Listed: 17 crystals that contain aluminium, with their density and volume per atom from PET-MAD-S 1.6 calculations in UPET 0.3.1. Unlike the other columns, the mean atomic mass is not a result of the calculations but of the formula.

| crystal | structure | density (g/cm³) | volume per atom (Å³) | mean atomic mass (u) |
|---|---|---|---|---|
| Mg2AlTlCl8 | Cmmm | 2.9 | 27.3 | 47 |
| AlGa4Sb4P | Cm | 5.1 | 27.1 | 82 |
| LiAlPI | P6_3mc | 3.0 | 26.4 | 48 |
| RbLaAl2Ge2 | Pmm2 | 4.5 | 26.0 | 71 |
| Al2CdSe4 | I-4 | 4.4 | 26.0 | 69 |
| Al3In3Sb2AsP3 | P1 | 4.5 | 26.0 | 70 |
| BaLaAl2Ge2 | Pmm2 | 5.1 | 25.8 | 79 |
| Al2GaIn2As5 | C2 | 4.9 | 24.9 | 73 |
| Al3GaSb3N | Cm | 4.7 | 23.4 | 66 |
| AlGa5As6 | P3m1 | 5.0 | 22.8 | 69 |
| AlGa3As3P | Cm | 4.6 | 22.2 | 61 |
| Al5As3P2 | I-4m2 | 3.2 | 21.9 | 42 |
| AlGa2AsP2 | C222_1 | 4.0 | 21.1 | 51 |
| NbAlO4 | Imm2 | 3.1 | 16.6 | 31 |
| AlCu2BS4 | I-4 | 3.8 | 16.2 | 37 |
| Al2CuPd | P-3m1 | 5.9 | 15.9 | 56 |
| AlSbO4 | P3_121 | 3.8 | 15.5 | 35 |

- Range of the density: from 2.9 g/cm³ for Mg2AlTlCl8 to 5.9 g/cm³ for Al2CuPd.
- The density tends to be higher where the mean atomic mass is higher.
- Counterexample: RbLaAl2Ge2 and Al2CuPd. Mean atomic mass: 71 u and 56 u. Density: 4.5 g/cm³ and 5.9 g/cm³. So RbLaAl2Ge2 has the higher mean atomic mass and yet the lower density.
- Volume per atom: 26.0 Å³ for RbLaAl2Ge2, 15.9 Å³ for Al2CuPd. Since density equals mean atomic mass over volume per atom, the larger volume of RbLaAl2Ge2 makes it less dense than Al2CuPd despite its heavier atoms.